Using VASP with PBEsol, we calculated the mean nearest-neighbour distances of 11 crystals that contain indium, and the results are collected in the table. Only the formula is needed for the mean atomic mass, so it is not a result of the calculations.

| crystal | structure | mean atomic mass (u) | mean nearest-neighbour distance (Å) |
|---|---|---|---|
| Sc3AlInN5 | R3m | 35 | 2.1959 |
| YAlIn2N4 | R3m | 50 | 2.2559 |
| In3AsO6 | R3 | 52 | 2.1372 |
| InCuSnO4 | Pmc2_1 | 52 | 2.1094 |
| InBAsP | P222_1 | 58 | 2.1996 |
| In2CuAgS4 | P-4m2 | 66 | 2.4107 |
| InF | rock salt | 67 | 2.7119 |
| InAs | C2/m | 95 | 2.9844 |
| GaIn5SbAs5 | Cm | 95 | 2.5929 |
| ZnIn2SnSb4 | I-42m | 113 | 2.7076 |
| InAuPd3 | Cm | 126 | 2.7368 |

InAs has the largest mean nearest-neighbour distance in the table, at 2.9844 Å, and InCuSnO4 the smallest, at 2.1094 Å. Sorting by mean atomic mass shows a tendency: the higher the mean atomic mass, the larger the mean nearest-neighbour distance, with some departures. For InCuSnO4 (mean atomic mass 52 u, mean nearest-neighbour distance 2.1094 Å) and Sc3AlInN5 (mean atomic mass 35 u, mean nearest-neighbour distance 2.1959 Å), the tendency fails: the higher mean atomic mass belongs to InCuSnO4, yet its mean nearest-neighbour distance is smaller.